## Survey of minimum optical phonon frequency, transverse speed of sound, elastic constant C12 and density across crystals of three elements

For each of 7 crystals of three elements, the minimum optical phonon frequency, transverse speed of sound, elastic constant C12 and density given in the table were obtained from SevenNet-l3i5 calculations carried out with SevenNet.

| crystal | structure | min. optical phonon at Γ (cm⁻¹) | transverse speed of sound (km/s) | C12 (GPa) | density (g/cm³) |
|---|---|---|---|---|---|
| TaW2N3 | P-6m2 | 68.9 | 2.7 | 282 | 15.8 |
| TiTa2Co9 | P-3m1 | 69.4 | 2.6 | 162 | 10.8 |
| Al2CoRh | P4/mmm | 131.9 | 3.2 | 162 | 7.1 |
| InFe6Si | R-3m | 79.5 | 2.0 | 125 | 7.9 |
| La3ScO6 | R3 | 106.7 | 2.8 | 115 | 5.8 |
| Si3Sn4C | P3m1 | 45.0 | 2.3 | 40 | 4.7 |
| VMn3N | Pm-3m | −130.3 | 3.8 | 21 | 7.5 |

No clear relation between transverse speed of sound and elastic constant C12 is apparent in this table. With a transverse speed of sound of 3.8 km/s, VMn3N stands at the top of the set. InFe6Si stands at the bottom, with 2.0 km/s. A negative frequency in the phonon table should be read as an imaginary frequency. It signifies that the structure is unstable in this form.